Below are calculated formation energy, volume per atom and density for 13 crystals that contain molybdenum. The calculations used PBEsol and ran in Quantum ESPRESSO 7.5. No calculation went into the mean atomic mass. The formula determines it. Not every crystal here may be possible to make. Calculations of this kind cannot settle that, and some of these crystals exist only on paper.

```
crystal    structure  formation energy (eV/atom)  volume per atom (Å³)  mean atomic mass (u)  density (g/cm³)
NiMo2       fluorite                      0.7188                  15.3                 83.53            9.070
W2MoO9         P-3m1                     -2.0813                  13.6                 50.64            6.170
YInMoSiS8      I-4m2                     -0.6671                  23.6                 48.69            3.430
Li2HfMoO4      P-6m2                     -2.2156                   9.6                 44.04            7.600
Mo2AsC          Pmm2                     -0.0216                  13.0                 69.71            8.885
WMo3             P-1                     -0.0060                  15.4                117.92           12.723
CrMo2SiN4      P-6m2                     -0.4346                   8.9                 41.00            7.690
ZrHfMo2N4       P2/m                     -1.1177                  10.8                 64.71            9.970
TiWMo2Ge8         Pm                     -0.2236                  15.7                 83.72            8.862
VMo2N3      P6_3/mmc                     -0.8691                   9.3                 47.48            8.463
TaWMo           Fmm2                     -0.0816                  16.1                153.58           15.851
ZrTaMoSi6         P2                     -0.5850                  14.5                 59.63            6.828
RuMoP          P-62m                     -0.3040                  13.4                 76.00            9.417
```

Crystals with a higher mean atomic mass mostly have a higher density as well. The rule is not strict, though. Not every crystal fits. TiWMo2Ge8 has a higher mean atomic mass than ZrHfMo2N4, 83.72 u against 64.71 u. Yet its density is lower, 8.862 g/cm³ against 9.970 g/cm³. More room per atom explains the result. At 15.7 Å³, the atoms of TiWMo2Ge8 have more space than those of ZrHfMo2N4, at 10.8 Å³. This outweighs their greater mass and makes TiWMo2Ge8 the less dense crystal. A further case involves W2MoO9 and CrMo2SiN4. With a mean atomic mass of 50.64 u, W2MoO9 is ahead of CrMo2SiN4, which has 41.00 u. But the density of W2MoO9 comes to 6.170 g/cm³, and that of CrMo2SiN4 to 7.690 g/cm³. So the density of W2MoO9 is lower. W2MoO9 has the heavier atoms, but it is still less dense than CrMo2SiN4. Density is the mean atomic mass over the volume per atom. The volume per atom of W2MoO9 is 13.6 Å³, and that of CrMo2SiN4 is 8.9 Å³. The larger volume decides the matter.